Crystals of three elements: mean nearest-neighbour distance, formation energy and density

For 12 crystals of three elements, mean nearest-neighbour distance, formation energy and density were calculated with PBEsol in GPAW and are tabulated below. The mean atomic mass is not a calculated result but follows from the formula.

\begin{tabular}{lrrrr}
\hline
crystal & mean nearest-neighbour distance (Å) & formation energy (eV/atom) & mean atomic mass (u) & density (g/cm³) \\
\hline
Ba2Cl3F (Pmc2\_1) & 2.908 & -2.93 & 67 & 4.3 \\
Lu3InN (Pm-3m) & 2.501 & -1.08 & 131 & 11.0 \\
Hf5NbC3 (P31m) & 2.227 & -0.64 & 113 & 12.1 \\
Ba4Si7Ge (C2) & 2.670 & -0.41 & 68 & 4.5 \\
BaSrSi4 (I-4m2) & 2.634 & -0.41 & 56 & 4.0 \\
PdMoS4 (Imma) & 2.388 & -0.36 & 55 & 4.8 \\
PdTeSe (P3m1) & 2.599 & -0.36 & 104 & 8.1 \\
SrCu2Sb2 (P-3m1) & 2.712 & -0.31 & 92 & 6.4 \\
TaCrAl10 (P312) & 2.715 & -0.13 & 42 & 4.6 \\
Si4Ge3Sn5 (P3m1) & 2.516 & 0.13 & 77 & 4.8 \\
Co7Ag2Sn3 (P3m1) & 2.508 & 0.15 & 82 & 9.8 \\
ZnPbB4 (Pmmm) & 2.066 & 0.61 & 53 & 7.7 \\
\hline
\end{tabular}

Extremes of mean nearest-neighbour distance: Ba2Cl3F at 2.908 Å and ZnPbB4 at 2.066 Å. A larger mean nearest-neighbour distance tends to go with a lower density. An exception is PdTeSe: its mean nearest-neighbour distance is larger than that of PdMoS4 (2.599 Å against 2.388 Å), yet its density is higher (8.1 g/cm³ against 4.8 g/cm³). Lu3InN likewise departs from the trend relative to ZnPbB4, combining a larger mean nearest-neighbour distance (2.501 Å vs. 2.066 Å) with a higher density (11.0 g/cm³ vs. 7.7 g/cm³). Despite similar mean nearest-neighbour distances, 2.516 Å and 2.508 Å, the density of Si4Ge3Sn5 (4.8 g/cm³) differs clearly from that of Co7Ag2Sn3 (9.8 g/cm³).